# Crystals of space group I-4m2, mean nearest-neighbour distance, Young's modulus and Poisson's ratio

For 11 crystals of space group I-4m2, the table gives the mean nearest-neighbour distance, Young's modulus and Poisson's ratio as calculated with MACE-MPA-0+D3(BJ) in MACE.

| crystal | mean nearest-neighbour distance (Å) | Young's modulus (GPa) | Poisson's ratio |
|---|---|---|---|
| LuTaO4 | 2.0140 | 135.24 | 0.37 |
| TaNbB2O8 | 1.5702 | 357.25 | 0.27 |
| In5AsP4 | 2.5728 | 70.93 | 0.33 |
| Y5Sc3In4N12 | 2.3046 | 290.25 | 0.23 |
| ZnHg4Te5 | 2.7872 | 36.99 | 0.35 |
| ZrGeO4 | 1.9428 | 145.55 | 0.36 |
| HfSi2SnO8 | 1.7150 | 249.04 | 0.31 |
| LaTaSiGeO8 | 1.7940 | 212.08 | 0.32 |
| In5SbAs2P2 | 2.6242 | 57.25 | 0.34 |
| ScNbSiGeO8 | 1.7610 | 208.86 | 0.33 |
| ZrHfGe2O8 | 1.8182 | 209.55 | 0.33 |

In most cases, a crystal whose Poisson's ratio is higher has a lower Young's modulus. LuTaO4 and ZnHg4Te5 run against this tendency. LuTaO4 has the higher Poisson's ratio, 0.37 against 0.35, but its Young's modulus, 135.24 GPa, is higher than the 36.99 GPa of ZnHg4Te5. In the table, LuTaO4 has the highest Poisson's ratio, at 0.37, and Y5Sc3In4N12 has the lowest Poisson's ratio, at 0.23.